Net spin moment per atom, degree of spin polarisation near the Fermi level, density of states near the Fermi level and formation energy of crystals of space group C2/m that contain palladium

All the values in the table below come from calculations, not measurements: PBEsol in GPAW 26.7.0 was used to work out the net spin moment per atom, degree of spin polarisation near the Fermi level, density of states near the Fermi level and formation energy of 15 crystals of space group C2/m that contain palladium.

| crystal | net moment per atom (μB) | degree of spin polarisation (%) | DOS within 0.2 eV of the Fermi level (states/eV per atom) | formation energy (eV/atom) |
|---|---|---|---|---|
| Fe2PdPt | 1.58 | 57.9 | 0.82 | -0.032 |
| FeCo2Pd2 | 1.39 | 70.4 | 0.95 | 0.050 |
| CoPd | 1.10 | 76.5 | 1.13 | 0.068 |
| Ni3Pd | 0.59 | 78.9 | 1.57 | 0.037 |
| MnCoPd2 | 1.52 | 48.7 | 0.97 | 0.081 |
| Co6Pd | 1.47 | 72.2 | 1.04 | 0.055 |
| Ni4Pd | 0.59 | 79.8 | 1.63 | 0.042 |
| Co3Pd2 | 1.20 | 70.6 | 0.93 | 0.073 |
| Co5Pd2 | 1.31 | 69.9 | 1.03 | 0.063 |
| CoPd5 | 0.64 | 57.5 | 1.27 | 0.029 |
| Fe3Pd | 2.08 | 64.1 | 0.96 | 0.092 |
| Co3Pd | 1.37 | 71.0 | 0.99 | 0.069 |
| NiPd | 0.52 | 75.9 | 1.52 | 0.039 |
| FeCo2Pd | 1.65 | 73.9 | 1.06 | 0.157 |
| Co5Pd3 | 1.22 | 72.5 | 1.00 | 0.092 |

The net spin moment per atom ranges from 0.52 μB for NiPd up to 2.08 μB for Fe3Pd. As a rule, crystals with a larger net spin moment per atom have a lower density of states near the Fermi level, though there are exceptions. Compare FeCo2Pd with Co3Pd2. Although FeCo2Pd has the larger net spin moment per atom of the two (1.65 μB and 1.20 μB), its density of states near the Fermi level of 1.06 states/eV per atom is higher than the 0.93 states/eV per atom of Co3Pd2.